# Crystals that contain iron, calculated density, mean nearest-neighbour distance and net spin moment per atom

13 crystals that contain iron. Columns: density, mean nearest-neighbour distance and net spin moment per atom. Values calculated with PBEsol, run in VASP. Mean atomic mass is not a calculated result. It follows from the formula.

| crystal | density (g/cm³) | mean nearest-neighbour distance (Å) | net moment per atom (μB) | mean atomic mass (u) |
|---|---|---|---|---|
| FeCo (P4/nmm) | 8.8 | 2.417 | 1.976 | 57.39 |
| Fe8Ni3Pt (P-3m1) | 9.8 | 2.493 | 1.910 | 68.16 |
| Fe6CoNi2Pd (P4mm) | 9.0 | 2.461 | 1.891 | 61.78 |
| GaFe3 (P6_3/mmc) | 8.5 | 2.469 | 1.585 | 59.31 |
| VFe4 (Fmmm) | 8.2 | 2.423 | 1.540 | 54.86 |
| Fe2Co3Ag3 (P4mm) | 9.7 | 2.498 | 1.286 | 76.51 |
| AlFe2O4 (spinel) | 4.8 | 1.868 | 1.286 | 28.95 |
| Fe3Pd5 (Pm) | 10.7 | 2.573 | 1.280 | 87.45 |
| MnFe3B2 (Fmm2) | 7.9 | 2.110 | 0.913 | 40.68 |
| Fe3NiB2 (Cmcm) | 8.0 | 2.109 | 0.896 | 41.31 |
| Rb2KFeF6 (Fm-3m) | 3.6 | 2.236 | 0.500 | 37.99 |
| Nb7Fe6 (R-3m) | 8.9 | 2.528 | 0.448 | 75.80 |
| FeRuSb2O6 (R3) | 6.8 | 2.025 | 0.379 | 49.64 |

Of all entries, Fe3Pd5 has the largest mean nearest-neighbour distance and AlFe2O4 the smallest (2.573 Å and 1.868 Å). Crystals with a higher mean atomic mass mostly have a larger mean nearest-neighbour distance as well. FeRuSb2O6 and Rb2KFeF6 go against the trend. Mean atomic mass: 49.64 u and 37.99 u. Mean nearest-neighbour distance: 2.025 Å and 2.236 Å, so the mean nearest-neighbour distance of FeRuSb2O6 is smaller.